## Maximum shift of a host atom, outward shift of the neighbours and defect formation energy of point defects in crystals that contain barium

For this exercise we computed the maximum shift of a host atom, outward shift of the neighbours and defect formation energy of 7 point defects in crystals that contain barium with MACE-MPA-0, using MACE 0.3.16, and collected the results in the following table.

```
crystal	crystal structure	defect	max. shift of a host atom (Å)	mean outward shift of neighbours (Å)	defect formation energy (eV)
BaLi4P2	I4_1/amd	Li-on-P antisite, cell of 28 atoms	0.748	0.146	3.7
BaPbO3	Imma	Pb vacancy, cell of 29 atoms	0.403	0.175	7.0
Ba2ZrSnO6	I4/m	O vacancy (site 2 of 2), cell of 29 atoms	0.355	0.023	4.5
Ba3P4	Fdd2	Ba vacancy (site 2 of 2), cell of 27 atoms	0.206	0.026	0.7
Ba2LaCu3O7	Pmmm	O vacancy (site 2 of 4), cell of 25 atoms	0.189	0.091	1.2
BaAl4	Immm	Al vacancy (4-fold site), −3% biaxial strain in the (100) plane, cell of 24 atoms	0.187	-0.036	0.7
Ba2SrTi3O9	P4mm	Ba vacancy (site 2 of 2), cell of 29 atoms	0.151	0.020	8.1
```

There is a general tendency in the table for the maximum shift of a host atom to increase as the outward shift of the neighbours increases. You can see an exception in the O vacancy in Ba2LaCu3O7 and the O vacancy in Ba2ZrSnO6: the O vacancy in Ba2LaCu3O7 has the larger outward shift of the neighbours of the two, 0.091 Å compared with 0.023 Å, and still its maximum shift of a host atom (0.189 Å) is smaller than that of the O vacancy in Ba2ZrSnO6 (0.355 Å). The maximum shift of a host atom ranges from 0.151 Å for the Ba vacancy in Ba2SrTi3O9 up to 0.748 Å for the Li-on-P antisite in BaLi4P2.